Results for crystals that contain nickel: degree of spin polarisation near the Fermi level, Fermi velocity and maximum atomic spin moment

This table contains 9 crystals that contain nickel. Their degree of spin polarisation near the Fermi level, Fermi velocity and maximum atomic spin moment were not taken from experiment but calculated with PBEsol in Quantum ESPRESSO. The column for the mean atomic mass is derived from the chemical formula of each crystal.

```
crystal,degree of spin polarisation (%),mean Fermi velocity (×10⁵ m/s),max. spin moment of an atom (μB),mean atomic mass (u)
Ni3Pt (R-3m),77.42,2.7,0.77,92.8
CoNiPd (P3m1),71.22,3.1,1.91,74.7
AlFeNiRh (Pmmm),70.71,2.5,2.88,61.1
Ni2AgAu (Pmm2),65.02,2.4,0.42,105.6
Fe3Ni (Fm-3m),64.50,2.3,2.69,56.6
CoNi2Sn (Heusler),64.07,2.0,1.46,73.8
NiCuRh (P3m1),32.31,3.1,0.70,75.0
MnGaNi2 (Heusler),31.51,4.2,3.21,60.5
MnNi2Ge (Heusler),25.38,4.0,3.25,61.2
```

The maximum atomic spin moment and the mean atomic mass largely run in opposite directions: the higher the mean atomic mass, the smaller the maximum atomic spin moment in most cases. Against this tendency, the maximum atomic spin moment of MnNi2Ge (3.25 μB) is larger than that of Fe3Ni (2.69 μB), even though the mean atomic mass of MnNi2Ge (61.2 u) is higher than that of Fe3Ni (56.6 u). At the upper end of the range of maximum atomic spin moment lies MnNi2Ge with 3.25 μB. At the lower end lies Ni2AgAu with 0.42 μB.